**Calculated elastic constant C44 and Young's modulus of crystals of space group P-6m2 that contain nitrogen**

The table lists the elastic constant C44 and Young's modulus of 6 crystals of space group P-6m2 that contain nitrogen, calculated with PET-OMat-S in UPET 0.3.1.

```
crystal	C44 (GPa)	Young's modulus (GPa)
NbMo2CN2	198.79	529.0
TiNb3N4	174.31	483.6
Nb5C2N3	155.24	447.1
NbCrN2	145.04	410.0
La2TaNbN4	120.70	279.5
Cr5W2N7	104.06	401.8
```

The highest Young's modulus in the table belonged to NbMo2CN2 (529.0 GPa), the lowest to La2TaNbN4 (279.5 GPa). A higher Young's modulus tended to go with a higher elastic constant C44. An exception appeared between Cr5W2N7 and La2TaNbN4. The Young's modulus was 401.8 GPa for Cr5W2N7 and 279.5 GPa for La2TaNbN4, but the elastic constant C44 was 104.06 GPa and 120.70 GPa, so the elastic constant C44 of Cr5W2N7 was lower.